Here 13 point defects in crystals that contain oxygen appear with their maximum atomic spin moment, distance to the site's neighbours and change in volume per atom, each computed with r2SCAN+rVV10 using the unnamed code.

| crystal | crystal structure | defect | max. spin moment of an atom (μB) | mean distance to neighbours (Å) | change in volume (%) |
|---|---|---|---|---|---|
| MgAl2O4 | Cmcm | Cd-doped, cell of 70 atoms | 0.283 | 2.15 | 2.0 |
| Mg3Zn2CdO6 | P31m | Cu-doped, cell of 36 atoms | 0.634 | 1.96 | -0.1 |
| Ga2O3 | C2/m | 8.33% Ni | 0.869 | 1.97 | -0.7 |
| CoPtO2 | R-3m | Re-doped, cell of 28 atoms | 1.190 | 1.98 | 0.2 |
| ZnO | zinc blende | Ag-doped, cell of 32 atoms | 0.238 | 2.21 | 1.7 |
| HgO | P3_221 | 8.33% Co | 2.494 | 1.90 | -3.1 |
| SiO2 | Ibam | Ga-doped, cell of 54 atoms | 0.152 | 1.80 | 1.0 |
| PbSeO3 | P2_1/m | Au-doped, cell of 30 atoms | 0.466 | 2.79 | 0.2 |
| K2Al2Sb2O7 | P-3m1 | Sn-doped, cell of 26 atoms | 0.104 | 1.96 | 1.1 |
| NiO | rock salt | C-doped, cell of 32 atoms | 1.695 | 2.00 | -1.2 |
| Sr2SnO4 | Cmce | Bi-doped, cell of 28 atoms | 0.193 | 2.19 | 3.7 |
| MoO3 | P2_1/c | Ir-doped, cell of 32 atoms | 1.018 | 1.87 | -2.2 |
| HfO2 | P4_2/nmc | 6.25% W | 1.117 | 2.02 | -0.7 |

Bi-doped Sr2SnO4 has the largest change in volume per atom in the table, 3.7 %, and HgO with 8.33% Co the smallest, -3.1 %. A larger maximum atomic spin moment tends to go with a smaller change in volume per atom. Cd-doped MgAl2O4 breaks the pattern relative to Ga-doped SiO2. Its maximum atomic spin moment is larger (0.283 μB against 0.152 μB), and still its change in volume per atom is larger (2.0 % against 1.0 %).